# Computed Grüneisen parameter, density of states near the Fermi level, linear thermal expansion coefficient at 300 K and heat capacity at 300 K of some crystals of space group Pm-3m that contain nitrogen

Using VASP, the Grüneisen parameter, density of states near the Fermi level, linear thermal expansion coefficient at 300 K and heat capacity at 300 K of 10 crystals of space group Pm-3m that contain nitrogen were calculated with PBEsol. The results are set out in the table below.

```
crystal  Grüneisen parameter at 300 K  DOS within 0.2 eV of the Fermi level (states/eV per atom)  linear thermal expansion at 300 K (×10⁻⁶/K)  isobaric heat capacity at 300 K (J/(K·mol of atoms))
Hf4C3N                            1.7                                                       0.17                                          5.6                                                    19
Zr4C3N                            1.7                                                       0.20                                          5.8                                                    19
Ti4C3N                            1.7                                                       0.22                                          6.0                                                    18
ZrHf3N4                           1.8                                                       0.31                                          6.1                                                    20
Hf3TiN4                           1.8                                                       0.37                                          6.2                                                    20
Sc3ZrN4                           1.7                                                       0.14                                          6.7                                                    19
ScTi3N4                           1.9                                                       0.39                                          7.1                                                    19
Zr3InN4                           1.8                                                       0.30                                          7.6                                                    21
Ti3InN4                           2.2                                                       0.46                                          9.1                                                    20
TiGa3N4                           2.2                                                       0.27                                         11.6                                                    21
```

Of all the crystals listed, Ti3InN4 has the highest density of states near the Fermi level (0.46 states/eV per atom) and Sc3ZrN4 the lowest (0.14 states/eV per atom). There is a tendency for density of states near the Fermi level and Grüneisen parameter to go together: a higher density of states near the Fermi level generally comes with a larger Grüneisen parameter. The tendency has exceptions. One is Hf3TiN4, which has a higher density of states near the Fermi level than TiGa3N4 (0.37 states/eV per atom against 0.27 states/eV per atom) but a Grüneisen parameter of 1.8, smaller than the 2.2 of TiGa3N4. Along Ti4C3N 0.22 states/eV per atom, Zr4C3N 0.20 states/eV per atom, Hf4C3N 0.17 states/eV per atom, where one element moves down its group while the rest stay the same, the density of states near the Fermi level decreases step by step. Among the crystals listed, 3 contain carbon. Their density of states near the Fermi level averages 0.20 states/eV per atom, compared with 0.32 states/eV per atom for the others.